### Longitudinal speed of sound, lattice parameter a and elastic constant C12 across a set of crystals of space group P4/nmm

In this section we turn to 13 crystals of space group P4/nmm, whose longitudinal speed of sound, lattice parameter a and elastic constant C12 were calculated with r2SCAN using VASP and are set out in the table below.

```
crystal  longitudinal speed of sound (km/s)   a (Å)  C12 (GPa)
CsMgBi                                 2.47  5.0320          6
ThBrN                                  3.06  4.0783         50
ThBiTe                                 3.32  4.5272         68
ThSbTe                                 3.71  4.4500         64
KMgSb                                  3.82  4.8201          7
ThNCl                                  4.33  4.0910         61
BaMgSi                                 4.38  4.6445         10
ZrAg                                   4.71  3.4811         93
ZrSiSe                                 5.18  3.6303         59
ZrSeO                                  6.13  3.6742        133
NbSiAs                                 6.55  3.5013         90
WO3                                    6.61  5.3270        208
ZrSiS                                  7.27  3.5490         71
```

Comparing the elastic constant C12 with the longitudinal speed of sound, one finds that the two mostly rise together, a higher elastic constant C12 going with a higher longitudinal speed of sound in most of the table. A departure from this tendency is seen for ThBiTe and BaMgSi. Of the two, ThBiTe has the higher elastic constant C12, 68 GPa compared with 10 GPa, whereas its longitudinal speed of sound, 3.32 km/s, is lower than the 4.38 km/s of BaMgSi. The tendency is broken as well by ZrSeO and ZrSiS. Of the two, ZrSeO has the higher elastic constant C12 (133 GPa against 71 GPa), whereas its longitudinal speed of sound is lower: 6.13 km/s for ZrSeO and 7.27 km/s for ZrSiS. The longitudinal speeds of sound range from 2.47 km/s for CsMgBi up to 7.27 km/s for ZrSiS.